**Table of elastic constant C11, minimum optical phonon frequency and mean nearest-neighbour distance for crystals that contain nickel**

This table gives calculated elastic constant C11, minimum optical phonon frequency and mean nearest-neighbour distance for 11 crystals that contain nickel. The method is MACE-MPA-0, and the calculations were done in MACE.

\begin{tabular}{lrrr}
\hline
crystal & C11 (GPa) & min. optical phonon at Γ (cm⁻¹) & mean nearest-neighbour distance (Å) \\
\hline
Hf2MnNi (P4/mmm) & 250.87 & 72 & 2.73 \\
Ni3Cu3Sn2 (P-6m2) & 185.78 & 84 & 2.60 \\
NiRu (P4/mmm) & 379.54 & 157 & 2.60 \\
Co4NiRu5 (P4/mmm) & 198.86 & 88 & 2.54 \\
Ni3SnBi (P-6m2) & 168.15 & 57 & 2.52 \\
FeCo3Ni3Pt (P4mm) & 286.10 & 113 & 2.52 \\
MnCo5Ni2 (I4/mmm) & 356.40 & 98 & 2.50 \\
Fe2Co2Ni7Cu (P-4m2) & 273.65 & 110 & 2.49 \\
ErNiCuSi2 (I-4m2) & 202.34 & 120 & 2.48 \\
CoNiMoSi6 (I4mm) & 189.47 & 107 & 2.34 \\
Ba2MnNiO6 (P4/mmm) & 181.34 & -147 & 2.14 \\
\hline
\end{tabular}

In most pairs of crystals, the one with the higher elastic constant C11 also has the higher minimum optical phonon frequency. Not every crystal fits. MnCo5Ni2 has the higher elastic constant C11 (356.40 GPa, against 202.34 GPa for ErNiCuSi2) but the lower minimum optical phonon frequency (98 cm⁻¹, against 120 cm⁻¹). At one end of the minimum optical phonon frequency column stands NiRu with 157 cm⁻¹. At the other end stands Ba2MnNiO6 with −147 cm⁻¹.

Some frequencies in the table may be negative. These are imaginary frequencies, and they show that the structure would not stay in this form.